Crystals of space group I4/m: formation energy, minimum direct gap and maximum zone-centre phonon frequency without LO shift

Table contents: formation energy, minimum direct gap and maximum zone-centre phonon frequency without LO shift of 11 crystals of space group I4/m, from PBEsol calculations performed with the unnamed plane-wave code. Mean atomic mass is determined by the formula and was not computed.

\begin{tabular}{lrrrr}
\hline
crystal & formation energy (eV/atom) & minimum direct gap (eV) & max. phonon at Γ, no LO shift (cm⁻¹) & mean atomic mass (u) \\
\hline
Sr2HfSnO6 & -2.8796 & 4.188 & 787.25 & 56.8 \\
Sr2TiSnO6 & -2.7814 & 3.102 & 785.16 & 43.8 \\
Ba2HfPbO6 & -2.6055 & 2.285 & 728.26 & 75.6 \\
Ba4CdO5 & -2.2422 & 2.113 & 337.17 & 74.2 \\
Ba4CaO5 & -2.6364 & 2.037 & 326.18 & 66.9 \\
Ba4SrO5 & -2.6287 & 1.984 & 301.43 & 71.7 \\
TaPb2BiO6 & -1.7427 & 1.796 & 764.21 & 90.0 \\
Sr2TiPbO6 & -2.4871 & 1.768 & 732.18 & 52.6 \\
Sc4InN5 & -1.5937 & 1.454 & 549.11 & 36.5 \\
Sc4AlN5 & -1.8503 & 1.071 & 592.96 & 27.7 \\
Ba2AgSbO6 & -1.7814 & 0.980 & 655.37 & 60.0 \\
\hline
\end{tabular}

Among the listed crystals, formation energy is highest for Sc4InN5 (−1.5937 eV/atom) and lowest for Sr2HfSnO6 (−2.8796 eV/atom). Crystals with a higher formation energy tend to have a smaller minimum direct gap. Compared with Ba4CaO5, Ba2HfPbO6 has a higher formation energy (−2.6055 eV/atom against −2.6364 eV/atom), while its minimum direct gap is larger (2.285 eV against 2.037 eV). The tendency is also broken by Ba4CdO5 relative to Ba4SrO5: formation energy of −2.2422 eV/atom against −2.6287 eV/atom, but minimum direct gap of 2.113 eV against 1.984 eV, so the minimum direct gap of Ba4CdO5 is larger despite its higher formation energy. Mean formation energy: −2.6942 eV/atom for the 4 crystals that contain strontium, −2.0646 eV/atom for the rest.